# Computed Poisson's ratio and electronic permittivity across crystals that contain niobium

Runs with PBEsol in the unnamed plane-wave code give the Poisson's ratio and electronic permittivity of 7 crystals that contain niobium shown below.

```
crystal             Poisson's ratio  electronic relative permittivity
TaNbGa2O8 (P2)                0.322                               5.3
NbAsO4 (P-1)                  0.155                               5.5
RbK2Nb3O9 (P3m1)              0.348                               5.5
Sc2TaNbO8 (P2)                0.328                               5.3
KNaNb2O6 (R3m)                0.406                               5.4
Cs3NbO8 (I-42m)               0.328                               3.0
Rb2KTa2NbO9 (P3m1)            0.367                               5.5
```

Of all entries, KNaNb2O6 has the highest Poisson's ratio, 0.406, and NbAsO4 the lowest, 0.155. The table shows no consistent connection between electronic permittivity and Poisson's ratio.

Compare NbAsO4 and KNaNb2O6. Their electronic permittivities nearly match at 5.5 and 5.4, while their Poisson's ratios stand clearly apart at 0.155 and 0.406. Crystals that contain potassium (3 in the table) average 0.374 in Poisson's ratio, against 0.283 for the others.